The following table collects calculated density of states near the Fermi level and substitution energy for 10 point defects in crystals that contain titanium. We obtain them with r2SCAN in VASP 6.6.1.

```
crystal	crystal structure	defect	DOS within 0.4 eV of the Fermi level (states/eV per atom)	substitution energy (eV)
Zr3TiC4	Pm-3m	B-doped, cell of 32 atoms	0.2	1.58
Ba2TiNbO6	P4/mmm	N-doped, cell of 30 atoms	0.2	3.37
TiPt3	Cu3Au type	Ir-doped, cell of 32 atoms	0.6	0.03
Ti3WC4	R-3m	Zr-doped, cell of 32 atoms	0.3	0.54
TiAlCu2	Heusler	Sn-doped, cell of 32 atoms	0.4	0.97
Ti4Si5Ge3	C2	Sb-doped, cell of 36 atoms	0.3	0.73
TiH2	fluorite	F-doped, cell of 24 atoms	0.5	-2.38
TiB	Pnma	Hf-doped, cell of 32 atoms	0.5	0.45
Ti2N	I4_1/amd	Zr-doped, cell of 30 atoms	0.5	0.40
Ti5Nb	P6/mmm	Sc-doped, cell of 36 atoms	1.1	0.25
```

When we move to crystals whose substitution energy is higher, the density of states near the Fermi level mostly becomes lower. The tendency does not hold for Sc-doped Ti5Nb and F-doped TiH2. Although Sc-doped Ti5Nb has a higher substitution energy (0.25 eV against -2.38 eV), its density of states near the Fermi level is higher than that of F-doped TiH2 (1.1 states/eV per atom against 0.5 states/eV per atom). Neutral defects are considered throughout, and the energies use the pure elements as the reservoir for exchanged atoms.